### Shear modulus, mean nearest-neighbour distance and elastic constant C33 of crystals of space group P4/mmm

Here you will find calculated values of the shear modulus, mean nearest-neighbour distance and elastic constant C33 for 10 crystals of space group P4/mmm. The calculations were done with PBEsol in VASP. The mean atomic mass depends only on the formula and is listed for reference, not as a calculated result.

```
crystal     mean atomic mass (u)  shear modulus (GPa)  mean nearest-neighbour distance (Å)  C33 (GPa)
Sr2TaAlO6                   47.9               118.49                                2.080        295
NbVC2                       42.0               216.86                                2.148        698
BaTaNO2                     72.9               132.91                                2.216        445
Al5CuRuW                    60.4               100.33                                2.616        286
Li4PbSe2I2                  71.9                11.14                                2.660         36
Cs2ScAgCl6                  63.1                13.01                                2.686         25
Al5RhW2                     75.7                76.17                                2.691        272
AgPd2Sn                    109.9                40.21                                2.810        182
InAg2Au                    131.9                25.85                                2.887        135
RbTlH2                      73.0                11.75                                2.925         69
```

- The elastic constant C33 ranges from 25 GPa for Cs2ScAgCl6 to 698 GPa for NbVC2.
- The shear modulus and the elastic constant C33 tend to go together in this table: a higher shear modulus usually comes with a higher elastic constant C33.
- Cs2ScAgCl6 and Li4PbSe2I2 go against this tendency. The shear modulus of Cs2ScAgCl6 (13.01 GPa) is higher than that of Li4PbSe2I2 (11.14 GPa), yet its elastic constant C33 (25 GPa) is lower than the elastic constant C33 of Li4PbSe2I2 (36 GPa).
- The mean elastic constant C33 is 114 GPa for the 3 crystals that contain silver and 300 GPa for all the others.